**Data for crystals of space group P-3m1: volume per atom and formation energy**

This table holds calculated volume per atom and formation energy for 10 crystals of space group P-3m1. I ran the calculations in UPET at the PET-MAD-S 1.6 level. The mean atomic mass is listed for reference and follows from the formula alone.

| crystal | volume per atom (Å³) | formation energy (eV/atom) | mean atomic mass (u) |
|---|---|---|---|
| Ge2SnTe3 | 28.520 | -0.10 | 108 |
| Ga3Te2S | 22.739 | -0.27 | 83 |
| Ge3Se2S | 21.575 | -0.15 | 68 |
| CaAl2Ge2 | 21.566 | -0.48 | 48 |
| CaAl2Si2 | 21.185 | -0.35 | 30 |
| TiGe | 20.660 | 0.10 | 60 |
| TiAgS2 | 17.481 | -1.05 | 55 |
| Al3Pd2 | 15.921 | -0.79 | 59 |
| Ca2NF | 15.574 | -2.18 | 28 |
| Al3Cu2 | 14.591 | -0.19 | 42 |

The volume per atom of Ge2SnTe3, 28.520 Å³, is the largest in the table, and that of Al3Cu2, 14.591 Å³, is the smallest. In most pairs of crystals, the one with the higher mean atomic mass also has the larger volume per atom. The tendency does not hold for Al3Pd2 and CaAl2Si2. The mean atomic mass of Al3Pd2 is higher (59 u against 30 u), but its volume per atom (15.921 Å³) is smaller than that of CaAl2Si2 (21.185 Å³). I find another exception in TiGe versus CaAl2Ge2. The mean atomic mass is higher for TiGe, 60 u against 48 u, but the volume per atom of TiGe (20.660 Å³) is smaller than that of CaAl2Ge2 (21.566 Å³). The 4 crystals that contain germanium have a mean volume per atom of 23.080 Å³, the others one of 17.915 Å³.